Shown below are 10 crystals of three elements with their elastic constant C33, Young's modulus, Debye temperature and Poisson's ratio. All values were calculated with SevenNet-0 using SevenNet.

| crystal | C33 (GPa) | Young's modulus (GPa) | elastic Debye temperature (K) | Poisson's ratio |
|---|---|---|---|---|
| InAg2Ge (P4/mmm) | 86 | 7.23 | 68 | 0.483 |
| Rb2Sn2O5 (P4/mmm) | 95 | 97.88 | 346 | 0.286 |
| ZnBeS2 (I-42d) | 108 | 98.60 | 435 | 0.284 |
| ThNi2H2 (P6/mmm) | 202 | 85.04 | 258 | 0.399 |
| ZnCd4O5 (R-3m) | 214 | 102.90 | 316 | 0.380 |
| Al2CuIr (P3m1) | 214 | 93.41 | 270 | 0.368 |
| TaNbCo6 (P4/mmm) | 279 | 170.48 | 351 | 0.374 |
| ZrSi2C3 (P3m1) | 377 | 154.05 | 537 | 0.367 |
| TaNb5C6 (P-62m) | 428 | 236.41 | 469 | 0.368 |
| HfTiN2 (P-6m2) | 550 | 315.13 | 527 | 0.311 |

The Poisson's ratio ranges from 0.284 for ZnBeS2 to 0.483 for InAg2Ge. The Debye temperature and the Poisson's ratio broadly move in opposite directions: where the Debye temperature is higher, the Poisson's ratio is mostly lower. The trend does not hold everywhere. Compared with ZnBeS2, ZrSi2C3 has a higher Debye temperature (537 K against 435 K), but its Poisson's ratio is higher (0.367 against 0.284). Rb2Sn2O5 and TaNbCo6 have nearly the same Debye temperature (346 K and 351 K) but clearly different values of the Poisson's ratio: 0.286 and 0.374.